Poisson's ratio, shear modulus and transverse speed of sound of crystals that contain carbon

Below are calculated Poisson's ratio, shear modulus and transverse speed of sound for 12 crystals that contain carbon. Method: PBEsol, program: GPAW 26.7.0.

| crystal | structure | Poisson's ratio | shear modulus (GPa) | transverse speed of sound (km/s) |
|---|---|---|---|---|
| ZrTa3C4 | Pm-3m | 0.211 | 226.9 | 4.3 |
| ZrHfCN | P4/mmm | 0.203 | 195.6 | 4.4 |
| MoSi3C4 | P3m1 | 0.242 | 141.2 | 5.7 |
| TaMoC2 | P-6 | 0.310 | 128.9 | 3.4 |
| Si3GeC2 | Cmc2_1 | 0.207 | 114.7 | 5.5 |
| TaNbC2 | P-6 | 0.349 | 88.2 | 2.9 |
| NbSiC2 | P3m1 | 0.310 | 87.5 | 4.2 |
| Y6AlGaC2 | Fm-3m | 0.185 | 66.8 | 3.7 |
| HfSiC2 | P3m1 | 0.341 | 61.5 | 2.9 |
| ZrGeC2 | P3m1 | 0.339 | 54.5 | 3.1 |
| Sc2CS | P3m1 | 0.391 | 19.7 | 2.6 |
| KC | Immm | 0.343 | 7.6 | 2.1 |

The shear modulus runs from 7.6 GPa for KC up to 226.9 GPa for ZrTa3C4. On the whole, transverse speed of sound goes up with shear modulus: where the shear modulus is higher, the transverse speed of sound tends to be higher too. Compare ZrTa3C4 and MoSi3C4: ZrTa3C4 has a shear modulus of 226.9 GPa and MoSi3C4 one of 141.2 GPa, so ZrTa3C4 has the higher shear modulus. Its transverse speed of sound is lower, though: 4.3 km/s for ZrTa3C4, 5.7 km/s for MoSi3C4. For the 3 crystals that contain zirconium, the shear modulus averages 159.0 GPa. The others average 79.6 GPa.